Calculated maximum gap near the Fermi level and defect formation energy of point defects in crystals that contain tin

The maximum gap near the Fermi level and defect formation energy given here for 19 point defects in crystals that contain tin are results of r2SCAN calculations run in VASP 6.6.1.

```
crystal,crystal structure,defect,max. gap near the Fermi level (eV),defect formation energy (eV)
Al2SnPbO6,R3,"Al-on-Pb antisite, cell of 40 atoms",1.345,-2.248
Si5GeSn2,Cmm2,"Si-on-Sn antisite, cell of 32 atoms",0.421,-0.276
Si5Ge3Sn2,Cm,"Si-on-Sn antisite (next to 2 Ge and 2 Si), cell of 30 atoms",0.421,-0.160
Si3Ge4Sn,P-43m,"Si-on-Ge antisite, cell of 32 atoms",0.493,0.047
Si7Ge4Sn,Cm,"Sn-on-Si antisite (site 7 of 7), cell of 24 atoms",0.435,0.373
NaSnP,P6_3mc,"P interstitial, cell of 25 atoms",0.501,1.674
SrSnS3,Pnma,"S vacancy (next to 2 Sn), cell of 39 atoms",1.046,1.853
SnPb4TeSe4,R3m,"Se-on-Pb antisite (site 3 of 4), cell of 30 atoms",0.355,2.700
SiGe4SnN8,C2/m,"N vacancy (next to 3 Ge and 1 Si), cell of 27 atoms",0.341,3.028
Ge2SnO6,C2,"O vacancy (site 3 of 3), cell of 35 atoms",3.086,3.401
Zn3Al2SnO8,Cm,"O vacancy (site 8 of 8), cell of 27 atoms",1.880,4.452
Si2GeSnO8,Immm,"O vacancy (next to 1 Ge, 1 Si and 1 Sn), cell of 35 atoms",2.716,4.477
Hf2SiSnO8,Cmm2,"O vacancy (site 4 of 4), cell of 23 atoms",2.215,4.538
ZnSnO3,R32,"Zn vacancy, cell of 39 atoms",1.688,6.369
Si3SnO8,Immm,"O vacancy (site 2 of 3), cell of 47 atoms",3.147,6.831
Sr2SnS4,Ama2,"Sr vacancy (8-fold site), cell of 27 atoms",2.785,7.910
MgCdSiSnO6,R3,"Mg vacancy, cell of 69 atoms",3.027,8.941
HfSn3O8,C222,"Sn vacancy (site 1 of 2), cell of 35 atoms",2.072,12.948
SnSiO4,P-42_1m,"Si vacancy, cell of 23 atoms",2.318,14.515
```

Among these crystals, the maximum gap near the Fermi level is largest for the O vacancy in Si3SnO8 (3.147 eV) and smallest for the N vacancy in SiGe4SnN8 (0.341 eV). As a tendency, the maximum gap near the Fermi level increases with the defect formation energy. The N vacancy in SiGe4SnN8 has a higher defect formation energy than the Al-on-Pb antisite in Al2SnPbO6, 3.028 eV against -2.248 eV. Its maximum gap near the Fermi level is nevertheless smaller, 0.341 eV against 1.345 eV. Averaged over the 10 crystals that contain oxygen, the maximum gap near the Fermi level is 2.349 eV. The remaining crystals average 0.755 eV. Defect energies are computed for neutral defects. The atoms involved are exchanged with the pure elements.